## Calculated formation energy, volume per atom and density across crystals of four elements

For 13 crystals of four elements, the formation energy, volume per atom and density listed here were calculated with PBEsol, using VASP. The mean atomic mass in the table is not a result of the calculations but follows from the formula.

```
crystal               formation energy (eV/atom)  volume per atom (Å³)  density (g/cm³)  mean atomic mass (u)
Sc2Hf3C4O (R3m)                           -1.292                12.178            9.401                    69
NbV2NiSi4 (Pmm2)                          -0.408                13.138            5.780                    46
InAg5AsO6 (P312)                          -0.706                13.170            8.002                    63
Ti2Ta2NiRu5 (P4mm)                        -0.402                14.287           11.875                   102
Zr3HfSi4S4 (I4mm)                         -1.326                16.481            5.817                    58
Zr4Ag4Si5Ge3 (I-42m)                      -0.452                16.947            7.071                    72
ZrHfWMo3 (R3m)                            -0.147                17.765           11.550                   124
LiGa3Hg3Bi (P4mm)                         -0.062                21.385            9.967                   128
Tl2Cu2SnS4 (Ibam)                         -0.324                21.885            6.599                    87
Al3GaIn2As6 (Cm)                          -0.318                24.527            4.682                    69
AlGaBSb3 (P3m1)                            0.206                25.211            5.190                    79
AlGaTlSb3 (P3m1)                           0.007                31.383            5.876                   111
BeHg2PbTe4 (R3m)                          -0.097                33.565            6.974                   141
```

Across the table, the volume per atom is largest for BeHg2PbTe4 (33.565 Å³) and smallest for Sc2Hf3C4O (12.178 Å³). Crystals with a higher formation energy mostly have a larger volume per atom as well.

For NbV2NiSi4, the formation energy of -0.408 eV/atom exceeds the -1.326 eV/atom of Zr3HfSi4S4, yet its volume per atom is smaller, 13.138 Å³ against 16.481 Å³, contrary to the trend. For the 3 crystals that contain aluminium, the volume per atom averages 27.040 Å³, whereas the other crystals average 18.080 Å³.